Calculated density of states near the Fermi level and Fermi velocity of crystals that contain gallium

Using VASP with r2SCAN, we calculated the density of states near the Fermi level and Fermi velocity of 8 crystals that contain gallium. The results are tabulated here. All structures had previously been relaxed at the rev-vdW-DF2 level.

```
crystal  structure  DOS within 0.2 eV of the Fermi level (states/eV per atom)  mean Fermi velocity (×10⁵ m/s)
VGaSn2         R3m                                                      0.798                            3.80
VGaGe2         R3m                                                      0.639                            4.71
GaSb     rock salt                                                      0.560                           11.54
GaAgTe2        R3m                                                      0.527                            6.49
GaSb        P4/nmm                                                      0.465                            8.96
GaBSbP         R3m                                                      0.330                            9.38
Ga2PN        P-3m1                                                      0.314                            9.31
CsGaO2      P4/mmm                                                      0.157                            2.88
```

The highest density of states near the Fermi level in the table belongs to VGaSn2 (0.798 states/eV per atom), the lowest to CsGaO2 (0.157 states/eV per atom). The tabulated values show no consistent link between Fermi velocity and density of states near the Fermi level.